**Exercise: comparing minimum direct gaps across crystals of three elements**

The values in the table are not measured but calculated: minimum direct gaps for 17 crystals of three elements, obtained with GLLB-SC in GPAW 26.7.0. The structures were not relaxed with the same method: that step was done earlier with PBE. The mean atomic mass is not a result of the calculations. It follows directly from the chemical formula.

```
crystal   structure  minimum direct gap (eV)  mean atomic mass (u)
Ti5SnN8        R-3m                     2.08                    34
SrZrO3       I4/mcm                     6.75                    45
GaPO4           I-4                     8.31                    27
Cd3HgSe4         Pm                     0.70                   107
SrCu2O2    I4_1/amd                     3.32                    49
Mg4SiGe        R-3m                     1.26                    33
GeSn2N4      P2_1/m                     1.46                    52
CaClF      P6_3/mmc                     9.91                    32
GaAl3N4        P3m1                     5.04                    26
Li2ZrN2       P-3m1                     4.03                    27
SrSb2O6       P-31m                     5.65                    47
Pb3Se2S        Immm                     1.13                   135
Cs3Sb2I9      P-3m1                     2.54                   127
Na4SnS4     P-42_1c                     4.26                    38
CaBi2O4         R3m                     3.56                    75
Li8HfO6         R-3                     8.84                    22
Si2N2O       Cmc2_1                     7.78                    20
```

Crystals with a larger minimum direct gap mostly have a lower mean atomic mass. Not every pair follows this. Although CaBi2O4 has a larger minimum direct gap than Mg4SiGe (3.56 eV against 1.26 eV), its mean atomic mass is higher (75 u against 33 u). Another exception is found when we compare SrZrO3 with Li2ZrN2. The minimum direct gap of SrZrO3 is larger, 6.75 eV against 4.03 eV, but its mean atomic mass is higher: 45 u for SrZrO3 and 27 u for Li2ZrN2.